### Crystals of three elements: density of states near the Fermi level, formation energy and volume per atom

The table lists the density of states near the Fermi level, formation energy and volume per atom of 13 crystals of three elements, all calculated with PBEsol in Quantum ESPRESSO.

```
crystal,structure,DOS within 0.2 eV of the Fermi level (states/eV per atom),formation energy (eV/atom),volume per atom (Å³)
Ti2Ta4N3,C2/m,0.31,-1.245,12.7
TiAl2Pt3,P-3m1,0.54,-0.945,14.8
In4Sb3As,P3m1,0.04,-0.082,32.9
AlAuSe2,R3m,0.18,-0.321,24.8
CoCuAg2,Ama2,0.74,0.309,14.0
GeSnC,P3m1,0.44,1.491,20.3
TiZn2Co,Heusler,0.55,-0.142,12.7
LaGaPb,P6_3/mmc,0.32,-0.486,26.7
InIO3,P6_3,0.30,-0.513,15.1
Fe3Cu3Sb2,P-4m2,0.74,0.160,13.6
HfRhGe,P-62m,0.65,-0.921,16.1
TiTaSi2,Immm,0.48,-0.478,14.8
Na2LiF6,P321,1.69,-1.582,11.6
```

Taken over the whole table, a lower density of states near the Fermi level is mostly found together with a larger volume per atom. Compare HfRhGe and Ti2Ta4N3. Although the volume per atom of HfRhGe is larger (16.1 Å³ against 12.7 Å³), its density of states near the Fermi level (0.65 states/eV per atom) is higher than the 0.31 states/eV per atom of Ti2Ta4N3. At 1.69 states/eV per atom, the density of states near the Fermi level of Na2LiF6 is the highest in the set. That of In4Sb3As, 0.04 states/eV per atom, is the lowest.